The 9 crystals of space group I-42d that contain nitrogen considered here were each calculated with PBE, using Quantum ESPRESSO, and their band gap, mean nearest-neighbour distance and density are collected in the table.

| crystal | band gap (eV) | mean nearest-neighbour distance (Å) | density (g/cm³) |
|---|---|---|---|
| BeSiN2 | 3.570 | 1.761 | 3.188 |
| GaAlN2 | 2.701 | 1.921 | 4.618 |
| MgSnN2 | 1.001 | 2.099 | 4.953 |
| Hf2SiN4 | 1.623 | 1.849 | 8.336 |
| Si2GeN4 | 3.106 | 1.769 | 4.233 |
| Zr2SiN4 | 1.422 | 1.848 | 4.938 |
| LiPN2 | 3.803 | 1.765 | 2.876 |
| HfSi2N4 | 3.008 | 1.797 | 6.486 |
| Ti2SiN4 | 1.197 | 1.791 | 3.868 |

In the majority of cases, the crystals of higher density are also those of larger mean nearest-neighbour distance. HfSi2N4 and GaAlN2 go against this tendency. HfSi2N4 has the higher density of the two (6.486 g/cm³ against 4.618 g/cm³). Yet its mean nearest-neighbour distance is smaller: 1.797 Å against 1.921 Å.